## The Debye temperature, volume per atom and Young's modulus of crystals that contain zirconium

The table below lists the Debye temperature, volume per atom and Young's modulus of 15 crystals that contain zirconium, all calculated with PBEsol in VASP 6.6.1.

| crystal | elastic Debye temperature (K) | volume per atom (Å³) | Young's modulus (GPa) |
|---|---|---|---|
| ZrTi3O8 (C222) | 502.94 | 12.1 | 135.3 |
| ZrSi4C5 (I-4) | 746.86 | 11.4 | 253.9 |
| ZrHfN2 (R-3m) | 575.95 | 11.6 | 415.2 |
| ZrTaN2 (P-6m2) | 583.97 | 11.0 | 439.9 |
| ZrNbC2 (P4/mmm) | 752.35 | 11.8 | 480.3 |
| Ba2ZrNbO6 (Fm-3m) | 522.20 | 14.1 | 240.3 |
| ZrHf3Si4S4 (I4mm) | 466.87 | 16.3 | 233.6 |
| ZrHf (R-3m) | 229.68 | 21.9 | 101.2 |
| SrZrO2 (R3m) | 343.63 | 18.7 | 91.4 |
| ZrPd3 (Cu3Au type) | 382.52 | 15.6 | 234.7 |
| Ba2ZrPbO6 (Fm-3m) | 438.96 | 15.2 | 201.7 |
| ZrFe2 (cubic Laves) | 409.24 | 13.8 | 186.4 |
| Zr2NiPt (Amm2) | 277.83 | 17.6 | 130.8 |
| ZrNb2B6 (R-3m) | 900.57 | 9.4 | 534.0 |
| Zr3Al3Cu2Rh (P-62m) | 417.32 | 16.5 | 173.0 |

ZrNb2B6 has the highest Young's modulus in the table, at 534.0 GPa, and SrZrO2 has the lowest Young's modulus, at 91.4 GPa. Broadly, where the Debye temperature is higher, the Young's modulus is higher too. ZrTi3O8 and ZrPd3 run against this pattern. ZrTi3O8 has the higher Debye temperature (502.94 K vs. 382.52 K), and still its Young's modulus, 135.3 GPa, is lower than the 234.7 GPa found for ZrPd3.